## Calculated mean nearest-neighbour distance and density of crystals that contain niobium

Listed: mean nearest-neighbour distance and density of 7 crystals that contain niobium, computed with CHGNet 0.3.0 in the chgnet package.

| crystal | structure | mean nearest-neighbour distance (Å) | density (g/cm³) |
|---|---|---|---|
| Nb3MoO6 | R3 | 2.121 | 6.50 |
| NbW | Cmmm | 2.805 | 13.44 |
| Nb5Si3 | I4/mcm | 2.590 | 7.00 |
| HfTi3Nb2N6 | P3m1 | 2.165 | 7.87 |
| NbCrS2O10 | P4 | 1.581 | 3.70 |
| NbRh | Pmma | 2.736 | 10.05 |
| TaNbV2O10 | Pm | 1.801 | 4.68 |

A larger mean nearest-neighbour distance mostly goes with a higher density here. The trend is not followed by Nb5Si3 and HfTi3Nb2N6. The mean nearest-neighbour distance of Nb5Si3 is larger (2.590 Å, against 2.165 Å for HfTi3Nb2N6), while the density of Nb5Si3, at 7.00 g/cm³, is lower than the 7.87 g/cm³ of HfTi3Nb2N6. The largest mean nearest-neighbour distance is found for NbW (2.805 Å), the smallest for NbCrS2O10 (1.581 Å).